**Effective hole mass and band gap of crystals of space group Amm2**

All values below are calculated results, not measurements: effective hole mass and band gap of 11 crystals of space group Amm2, obtained with PBE using SIESTA. Structures were not relaxed at this level but taken from a PBEsol relaxation.

```
crystal        hole mass (mₑ)  band gap (eV)
K2TiMoO6                 1.80            0.5
BaSn2PbO6                1.41            0.8
TaPb2BiO6                0.58            1.6
MgZn2CdS4                0.53            2.2
ZrHfSn2Pb4O12            0.66            2.3
Ga3AlN4                  0.45            2.4
ZrHfSi2O8                1.45            2.8
KLaZr2O6                 1.39            3.2
BaZr2PbO6                1.62            3.4
BaHf2PbO6                1.61            3.7
NaLiB2H8                 1.39            6.6
```

Knowing the band gap of a crystal here tells you little about its effective hole mass. PBE tends to give band gaps below the measured values.